**Table: volume per atom, band gap and density of crystals of space group I4_1/amd**

Calculations with r2SCAN in the unnamed code gave the volume per atom, band gap and density listed here. The table holds 9 crystals of space group I4_1/amd. Note on the mass column: it is taken from the formula, not from the calculations.

| crystal | volume per atom (Å³) | mean atomic mass (u) | band gap (eV) | density (g/cm³) |
|---|---|---|---|---|
| LiTiO2 | 8.6 | 21.7 | 0.00 | 4.194 |
| TiB2 | 8.5 | 23.2 | 0.00 | 4.550 |
| NbB2 | 9.2 | 38.2 | 0.00 | 6.882 |
| TaGaO4 | 11.0 | 52.4 | 4.25 | 7.897 |
| IrO2 | 12.1 | 74.7 | 0.00 | 10.297 |
| TaB2 | 9.1 | 67.5 | 0.00 | 12.320 |
| Au2Ge | 19.6 | 155.5 | 0.00 | 13.146 |
| CuPt | 13.6 | 129.3 | 0.00 | 15.790 |
| PtRh | 14.5 | 149.0 | 0.00 | 17.047 |

Density and mean atomic mass tend to go together. Where the density is higher, the mean atomic mass is usually higher too. Compare TaB2 with IrO2. TaB2 has the higher density: 12.320 g/cm³ against 10.297 g/cm³. Its mean atomic mass is lower, though: 67.5 u against 74.7 u. The volume per atom of IrO2 is 12.1 Å³. For TaB2 it is 9.1 Å³. This is why IrO2 is the less dense crystal, even with the heavier atoms. Density depends only on mass and volume per atom.